Calculated band gaps of crystals of space group C2/m

For 16 crystals of space group C2/m, the band gaps were calculated with r2SCAN, using VASP. The table collects the results. The crystal structures had been relaxed with PBEsol before these calculations. No calculation enters the mean atomic mass, which is fixed by the formula of each crystal.

\begin{tabular}{lrr}
\hline
crystal & mean atomic mass (u) & band gap (eV) \\
\hline
Y6ScGaN8 & 48 & 0.7 \\
TiAl6Ni & 34 & 0.0 \\
Tl2TeO3 & 97 & 2.6 \\
In4GeO8 & 51 & 1.7 \\
Zr2TiGeO8 & 36 & 2.0 \\
LiZr2BiO6 & 49 & 3.0 \\
FeH4Cl2O2 & 18 & 0.0 \\
Hf2In2O7 & 64 & 3.2 \\
AlGaCu2O4 & 36 & 1.8 \\
Li2CO3 & 12 & 5.1 \\
Tl2BiSbS4 & 108 & 0.3 \\
W6C5 & 106 & 0.0 \\
SrZrC4 & 38 & 0.0 \\
W4Mo3 & 146 & 0.0 \\
Pb4TeSe3 & 149 & 0.7 \\
W3Mo2Si10 & 68 & 0.0 \\
\hline
\end{tabular}

Averaged over the 8 crystals that contain oxygen, the band gap is 2.4 eV. For the remaining crystals it is 0.2 eV. No clear connection between the mean atomic mass and the band gap appears among these crystals.

Not all of these crystals are necessarily accessible. Calculations like these cannot decide that, and some structures exist only on paper.